## Comparing band gaps across crystals that contain arsenic

In this section we compare 11 crystals that contain arsenic. With PBE in GPAW, we calculate their band gaps, which the table lists. We first relax all structures with PBEsol and then carry out the calculations on them. Unlike the other columns, the mean atomic mass is not a calculated result but follows from the formula. The band gaps here come from PBE, which usually underestimates them relative to measurement.

```
crystal       structure  mean atomic mass (u)  band gap (eV)
Al6SbAs2P3           C2                  43.9           0.98
Al4SbAs2P          Pmm2                  51.3           0.94
AgAsS2              R-3                  61.7           1.00
Mg2HfSiAs4          I-4                  69.4           0.97
AlGa7As8          P-4m2                  69.7           0.71
Al2Ga4Sb3As3         Cm                  76.9           0.00
AlGaIn2As4         P3m1                  78.3           0.00
GaIn2As2P            Cm                  80.0           0.22
BePbAsP             R3m                  80.5           0.00
CdSnAsP             R3m                  84.3           0.00
AlIn5As6          P-4m2                  87.6           0.00
```

With a band gap of 0.98 eV for Al6SbAs2P3 and 0.97 eV for Mg2HfSiAs4, the two crystals are almost equal in this respect, yet the mean atomic mass is 43.9 u for Al6SbAs2P3 and 69.4 u for Mg2HfSiAs4. The band gap and the mean atomic mass mostly move in opposite directions: a larger band gap usually comes with a lower mean atomic mass. GaIn2As2P does not follow this trend. Its band gap is larger than that of Al2Ga4Sb3As3 (0.22 eV against 0.00 eV), but its mean atomic mass is higher (80.0 u against 76.9 u). If we split the table, the 3 crystals that contain indium reach a mean band gap of 0.07 eV, and the rest reach 0.57 eV.